This table lists the densities of states near the Fermi level of 7 crystals of four elements, which I calculated with vdW-DF-cx in SIESTA. The geometries were relaxed with r2SCAN in a separate step before I ran these calculations. The mean atomic mass follows from the chemical formula alone, so it is not a computed result.

<table>
<tr><th>crystal</th><th>mean atomic mass (u)</th><th>DOS within 0.2 eV of the Fermi level (states/eV per atom)</th></tr>
<tr><td>Hf2TaNb2C5 (C2/m)</td><td>78</td><td>0.32</td></tr>
<tr><td>YRe2SiC (Cmcm)</td><td>100</td><td>0.45</td></tr>
<tr><td>HfTiNbN3 (I4mm)</td><td>60</td><td>0.33</td></tr>
<tr><td>CsLaPb2O6 (P4/mmm)</td><td>78</td><td>0.26</td></tr>
<tr><td>TiNiSiGe (Pmn2_1)</td><td>52</td><td>0.31</td></tr>
<tr><td>Al3CoNiCu (Amm2)</td><td>44</td><td>0.43</td></tr>
<tr><td>Sr2CoWO6 (Fm-3m)</td><td>51</td><td>0.44</td></tr>
</table>

In this table YRe2SiC reaches the highest density of states near the Fermi level, 0.45 states/eV per atom, while CsLaPb2O6 has the lowest density of states near the Fermi level, 0.26 states/eV per atom. The density of states near the Fermi level and the mean atomic mass appear unrelated in this set of crystals.